Below are 6 crystals that contain rhodium. Their formation energy and bulk modulus come from LDA calculations carried out in the unnamed code.

| crystal | formation energy (eV/atom) | bulk modulus (GPa) |
|---|---|---|
| MnInNiRh (Pmmm) | -0.066 | 186 |
| MnZnNiRh (Pmmm) | -0.125 | 212 |
| MnCoRhGe (F-43m) | -0.230 | 237 |
| MnGaNiRh (Pmmm) | -0.270 | 213 |
| MnAlNiRh (Pmmm) | -0.402 | 208 |
| ThRh3 (Cu3Au type) | -0.687 | 209 |

- MnInNiRh has the highest formation energy in the table, -0.066 eV/atom, and ThRh3 the lowest, -0.687 eV/atom.
- In this table, the formation energy and the bulk modulus show no clear relation.
- Replacing one element by the next one down its group raises the formation energy each time: MnAlNiRh -0.402 eV/atom, MnGaNiRh -0.270 eV/atom, MnInNiRh -0.066 eV/atom.

Not all of these crystals have been made, and calculations like these cannot show whether they can be.